The table below lists effective electron mass and formation energy for 10 crystals of three elements, calculated with r2SCAN+rVV10 in VASP.

<table>
<tr><th>crystal</th><th>electron mass (mₑ)</th><th>formation energy (eV/atom)</th></tr>
<tr><td>W2Te3S (Cm)</td><td>0.618</td><td>-0.28</td></tr>
<tr><td>Cu7AuO4 (P2/m)</td><td>1.276</td><td>-0.45</td></tr>
<tr><td>PdPt3S4 (Fmmm)</td><td>0.802</td><td>-0.55</td></tr>
<tr><td>GaBN2 (C2/m)</td><td>0.464</td><td>-0.59</td></tr>
<tr><td>ZnSnO2 (P4mm)</td><td>0.496</td><td>-1.31</td></tr>
<tr><td>SnPb5O8 (P-1)</td><td>0.929</td><td>-1.37</td></tr>
<tr><td>MgSnO3 (P4mm)</td><td>0.247</td><td>-2.03</td></tr>
<tr><td>Y2Ge2O5 (P-3m1)</td><td>0.434</td><td>-2.31</td></tr>
<tr><td>ScAlO3 (cubic perovskite)</td><td>0.634</td><td>-3.28</td></tr>
<tr><td>ZrHf3O8 (P-4m2)</td><td>1.039</td><td>-3.92</td></tr>
</table>

The largest effective electron mass in the table belongs to Cu7AuO4 (1.276 mₑ), the smallest to MgSnO3 (0.247 mₑ). I see no consistent connection between formation energy and effective electron mass in these data.